Maximum shift of a host atom, outward shift of the neighbours and maximum gap near the Fermi level for point defects in crystals that contain arsenic

We calculated the maximum shift of a host atom, outward shift of the neighbours and maximum gap near the Fermi level of 10 point defects in crystals that contain arsenic with PBEsol, using GPAW 26.7.0, and the results are listed below.

\begin{tabular}{lrrrrr}
\hline
crystal & crystal structure & defect & max. shift of a host atom (Å) & mean outward shift of neighbours (Å) & max. gap near the Fermi level (eV) \\
\hline
GaAlAs2 & R3m & Al-on-Ga antisite, cell of 28 atoms & 0.006 & -0.006 & 0.958 \\
AlGa2As3 & Cmc2\_1 & Al vacancy, cell of 23 atoms & 0.278 & -0.210 & 0.612 \\
Al2SbAs & Cm & As-on-Sb antisite (site 3 of 3), cell of 24 atoms & 0.127 & -0.123 & 0.779 \\
B2AsP & P-4m2 & B vacancy, cell of 31 atoms & 0.125 & -0.020 & 0.437 \\
Na6AsPSe8 & P-4 & Na vacancy (site 3 of 4), cell of 31 atoms & 0.466 & -0.010 & 0.617 \\
Al5InAs5P & Cm & In-on-Al antisite (site 3 of 5), cell of 36 atoms & 0.140 & 0.133 & 1.188 \\
Ga3In4As7 & C2 & As vacancy (next to 2 Ga and 2 In), cell of 27 atoms & 0.871 & -0.230 & 0.399 \\
B12AsP & R3m & B-on-P antisite, cell of 56 atoms & 0.213 & -0.103 & 2.232 \\
AlGa3In2As6 & Pm & In vacancy (site 1 of 2), cell of 23 atoms & 0.455 & -0.316 & 0.247 \\
AlInAs2 & R3m & In vacancy (site 1 of 2), cell of 31 atoms & 0.407 & -0.338 & 0.473 \\
\hline
\end{tabular}

The largest outward shift of the neighbours in the table belongs to the In-on-Al antisite in Al5InAs5P (0.133 Å). The smallest outward shift of the neighbours belongs to the In vacancy in AlInAs2 (−0.338 Å). If you compare pairs of crystals, the one with the larger maximum gap near the Fermi level mostly also has the larger outward shift of the neighbours. Compare the Al vacancy in AlGa2As3 with the B vacancy in B2AsP: the Al vacancy in AlGa2As3 has a larger maximum gap near the Fermi level (0.612 eV versus 0.437 eV), and still its outward shift of the neighbours of −0.210 Å is smaller than the −0.020 Å of the B vacancy in B2AsP. The B-on-P antisite in B12AsP is also an exception when compared with the Al-on-Ga antisite in GaAlAs2. Its maximum gap near the Fermi level is larger, 2.232 eV compared with 0.958 eV, while its outward shift of the neighbours is smaller, −0.103 Å compared with −0.006 Å. The maximum gap near the Fermi level of the Al vacancy in AlGa2As3 (0.612 eV) is very close to that of the Na vacancy in Na6AsPSe8 (0.617 eV). Their outward shift of the neighbours, −0.210 Å and −0.010 Å, is clearly different. Averaged over the 4 crystals that contain phosphorus, the outward shift of the neighbours is 0.000 Å, compared with −0.204 Å for the rest.